# Work function and density of states near the Fermi level for a set of films with (001) faces

For 12 films with (001) faces, I calculated the work function and density of states near the Fermi level with PBEsol in GPAW. The results are in the table below.

| crystal | crystal structure | film | work function (eV) | DOS within 0.2 eV of the Fermi level (states/eV per atom) |
|---|---|---|---|---|
| NiB(001) | – | 9 Å, B at the surface | 5.318 | 0.28 |
| Y2Al3As2(001) | C2/m | 21.0 Å | 3.665 | 0.34 |
| ZnPt(001) | P2_13 | 9.7 Å | 4.943 | 0.38 |
| Zn2Au3(001) | – | 7 Å, Zn at the surface | 4.114 | 0.43 |
| Ni3SiGe2(001) | – | 9 Å, Si at the surface | 4.445 | 0.45 |
| In3Sn2(001) | – | 11 Å, Sn at the surface | 4.166 | 0.49 |
| Hf2TaSi3(001) | – | 8 Å, Ta at the surface | 4.421 | 0.66 |
| ZrHfNi2(001) | – | 8 Å, Zr at the surface | 4.003 | 0.85 |
| FeMoSi2(001) | – | 9 Å, Mo at the surface | 3.920 | 0.94 |
| Co2Cu3(001) | Immm | 12.2 Å | 4.775 | 0.96 |
| Ni2CuAg(001) | – | 8 Å, Ag at the surface | 4.282 | 1.23 |
| Ru(001) | – | 9 Å, Ru at the surface | 4.958 | 1.47 |

Of the crystals in the table, Ru(001) has the highest density of states near the Fermi level, at 1.47 states/eV per atom, and NiB(001) has the lowest density of states near the Fermi level, at 0.28 states/eV per atom. In this table, the density of states near the Fermi level and the work function do not appear to be related in any clear way.